# Densities of states near the Fermi level of crystals that contain titanium

Calculated values of the densities of states near the Fermi level follow for 13 crystals that contain titanium. The method is PBE, and the program is CP2K. Before these calculations, the structures were relaxed with PBEsol. The mean atomic mass is not a calculated result. It follows from the formula.

```
crystal	structure	mean atomic mass (u)	DOS within 0.2 eV of the Fermi level (states/eV per atom)
La2TiZnO6	P4/mmm	48.71	0.05
Ti3CN2	Immm	30.60	0.35
Sr2ZrTiSe6	P4/mmm	78.82	0.26
Hf2TiS6	Immm	66.36	0.43
LaYTi2O6	P4/mmm	41.95	0.37
ZrHf2TiN4	R3m	69.01	0.31
HfTiIr4	F-43m	165.87	1.05
ZrHf2TiSi4	Pm	76.05	0.25
Ti2O	CdI2 type	37.24	0.37
TiPd2IrSi4	Pm	70.66	0.28
Ti2MoCN2	P3m1	38.62	0.45
ZrHfTi2N4	Pmm2	52.68	0.27
ZrTi2N3	Immm	38.16	0.40
```

The density of states near the Fermi level ranges from 0.05 states/eV per atom for La2TiZnO6 to 1.05 states/eV per atom for HfTiIr4. In this table, the density of states near the Fermi level and the mean atomic mass show no clear relation.